### Minimum direct gaps of crystals that contain boron

Here we look at 11 crystals that contain boron. Their minimum direct gaps, given in the table, come from calculations with WC carried out in Quantum ESPRESSO 7.5. The calculations were done on structures relaxed beforehand with a separate method, r2SCAN. The mean atomic mass is fixed by the formula, so it is not among the calculated results.

```
crystal     structure  minimum direct gap (eV)  mean atomic mass (u)
B3SbAsP          P3m1                     1.45                 43.35
Al2InBN4         P3m1                     1.18                 29.45
B2O3           P3_121                     6.62                 13.92
AlBN2            P3m1                     4.90                 16.45
KBe2BO3F2         R32                     6.38                 17.10
AlGaB4N6           Pm                     2.87                 18.67
GaBPN          Pmn2_1                     1.52                 31.38
AlBAs2           P3m1                     0.23                 46.91
AlBP2            P3m1                     0.85                 24.93
AlBN2             R3m                     3.92                 16.45
KBe2BCl2O3        R32                     5.74                 20.76
```

- Broadly speaking, the crystals with a larger minimum direct gap are those with a lower mean atomic mass, though the link is a tendency rather than a rule.
- A case that runs against it is B3SbAsP, whose minimum direct gap of 1.45 eV exceeds the 0.85 eV of AlBP2, while its mean atomic mass of 43.35 u is higher than the value for AlBP2, 24.93 u.
- For the 3 crystals that contain oxygen, the minimum direct gap averages 6.25 eV, whereas the remaining crystals have a mean of 2.12 eV.
- The minimum direct gap decreases steadily through the series AlBN2 (P3m1) 4.90 eV, AlBP2 0.85 eV, AlBAs2 0.23 eV, in which one element descends its group of the periodic table.